## The elastic constant C33, mean nearest-neighbour distance, formation energy and bulk modulus of crystals that contain germanium

Here are 16 crystals that contain germanium, each with its elastic constant C33, mean nearest-neighbour distance, formation energy and bulk modulus as calculated using PBEsol in the unnamed plane-wave code.

\begin{tabular}{lrrrr}
\hline
crystal & C33 (GPa) & mean nearest-neighbour distance (Å) & formation energy (eV/atom) & bulk modulus (GPa) \\
\hline
Ca2SiGeN4 (I-4) & 119 & 1.934 & -1.05 & 131.1 \\
Sr2SiGeN4 (I-4) & 125 & 1.981 & -0.96 & 126.7 \\
TiNb2GeC4 (P3m1) & 180 & 2.033 & 0.14 & 180.9 \\
Si2Ge3Sn (P3m1) & 145 & 2.431 & 0.07 & 67.6 \\
HfNiGe (P6\_3mc) & 245 & 2.476 & -0.79 & 161.6 \\
Hf2CoCuGe2 (R3m) & 257 & 2.477 & -0.58 & 149.1 \\
Ge7Sn (P3m1) & 137 & 2.483 & 0.04 & 62.3 \\
VMo4Si2Ge (I4/mcm) & 402 & 2.507 & -0.42 & 240.5 \\
Al4GeSb2Se (I-42m) & 84 & 2.523 & -0.19 & 55.9 \\
LiScGe (P6\_3mc) & 122 & 2.595 & -0.68 & 73.3 \\
ThOs2Ge2 (I4/mmm) & 278 & 2.615 & -0.45 & 182.4 \\
WMoSi2Ge2 (P4/mmm) & 450 & 2.623 & -0.32 & 205.1 \\
NbGe2 (P6\_222) & 406 & 2.659 & -0.45 & 159.0 \\
LiYGe (P6\_3mc) & 114 & 2.692 & -0.74 & 66.9 \\
LiLaGe (P6\_3mc) & 81 & 2.801 & -0.67 & 55.6 \\
KGeSb (P6\_3mc) & 42 & 2.953 & -0.25 & 27.4 \\
\hline
\end{tabular}

Of all the crystals here, WMoSi2Ge2 has the highest elastic constant C33, at 450 GPa, and KGeSb the lowest elastic constant C33, at 42 GPa. As a loose trend, the bulk modulus is higher in those crystals whose elastic constant C33 is higher. The comparison of Si2Ge3Sn with Ca2SiGeN4 goes against the trend. With 145 GPa to 119 GPa, Si2Ge3Sn has the higher elastic constant C33, but with 67.6 GPa to 131.1 GPa, its bulk modulus is the lower of the two. Those 3 crystals that contain lithium come out at 106 GPa for the mean elastic constant C33, and the remaining crystals at 221 GPa. Moving one element down its group, the elastic constant C33 falls at every step: LiScGe 122 GPa, LiYGe 114 GPa, LiLaGe 81 GPa.